Calculated densities of states near the Fermi level of crystals that contain rhenium

Listed here are the densities of states near the Fermi level of 12 crystals that contain rhenium, as obtained from LAK calculations run in VASP. The crystal structures had been relaxed with PBE+D3(BJ) before these calculations. The mean atomic mass is given by the formula of each crystal and was not computed.

| crystal | DOS within 0.2 eV of the Fermi level (states/eV per atom) | mean atomic mass (u) |
|---|---|---|
| ReTeS (P-3m1) | 0.680 | 115 |
| ReWSe4 (P-6m2) | 0.538 | 114 |
| ReMoTe2S2 (P3m1) | 0.407 | 100 |
| ReMoSe4 (P-6m2) | 0.535 | 100 |
| ReSeS (P6_3mc) | 0.680 | 99 |
| TaReSe2S2 (R3m) | 0.622 | 98 |
| TiReSe4 (P-6m2) | 0.391 | 92 |
| ReWS4 (R3m) | 0.627 | 83 |
| VReSe2S2 (P3m1) | 0.746 | 77 |
| TiReTeS3 (P3m1) | 0.648 | 76 |
| TiReSe2S2 (P-6m2) | 0.440 | 76 |
| ReMoS4 (P-6m2) | 0.547 | 68 |

The density of states near the Fermi level ranges from 0.391 states/eV per atom for TiReSe4 to 0.746 states/eV per atom for VReSe2S2. Sorting the crystals by mean atomic mass does not bring the density of states near the Fermi level into any recognisable order. The 9 crystals that contain sulfur have a mean density of states near the Fermi level of 0.600 states/eV per atom. For the others, the mean is 0.488 states/eV per atom.